## Films with (001) faces: calculated mean nearest-neighbour distance and surface energy

This table gathers calculated values of mean nearest-neighbour distance and surface energy for 12 films with (001) faces. The calculations used PET-MAD-S 1.6 and were run in UPET.

| crystal | crystal structure | film | mean nearest-neighbour distance (Å) | surface energy (J/m²) |
|---|---|---|---|---|
| ZnWO4(001) | P2/c | 7.5 Å | 1.829 | 1.19 |
| HfN(001) | rock salt | 11.4 Å | 2.213 | 1.44 |
| PdSi(001) | Pnma | 6.2 Å | 2.412 | 1.59 |
| ReTeS(001) | F-43m | 15.3 Å | 2.458 | 0.59 |
| LiCl(001) | rock salt | 12.7 Å | 2.497 | 0.19 |
| TiRu2(001) | I4_1/amd | 5.9 Å | 2.608 | 2.52 |
| TiMo(001) | P2_1/m | 20.2 Å | 2.611 | 2.65 |
| W(001) | bcc | 14.1 Å | 2.688 | 4.25 |
| TiAl2(001) | I4_1/amd | 17.9 Å | 2.726 | 1.68 |
| Cs2O(001) | Pnnm | 4.2 Å | 2.783 | 0.19 |
| LaBi(001) | rock salt | 16.6 Å | 3.269 | 0.50 |
| In(001) | I4/mmm | 9.1 Å | 3.301 | 0.44 |

Across these crystals, the surface energy gives little guide to the mean nearest-neighbour distance. At the two ends of the mean nearest-neighbour distance range sit In(001), with 3.301 Å, and ZnWO4(001), with 1.829 Å.